The table below gives the volume per atom and density of 8 crystals that contain selenium. I calculated all values with PBE in VASP.

| crystal | volume per atom (Å³) | density (g/cm³) |
|---|---|---|
| B2Se (Pmna) | 11.9 | 4.690 |
| Si5Se (P4/mmm) | 15.9 | 3.819 |
| BeSe5 (R-3m) | 21.2 | 5.267 |
| Mo2Se5 (P-3m1) | 22.1 | 6.290 |
| MgCdSe (Cmmm) | 29.3 | 4.070 |
| Na3YbGeSe (P4mm) | 29.9 | 3.649 |
| CdSe (Pmmm) | 31.1 | 5.117 |
| Sn4Se (Fd-3m) | 31.9 | 5.775 |

Among these crystals, the volume per atom reaches its maximum of 31.9 Å³ for Sn4Se and its minimum of 11.9 Å³ for B2Se. I find no clear connection between the density and the volume per atom of these crystals. The density of a crystal equals its mean atomic mass divided by its volume per atom. With the mass in u and the volume in Å³, multiplying by 1.6605 gives the density in g/cm³.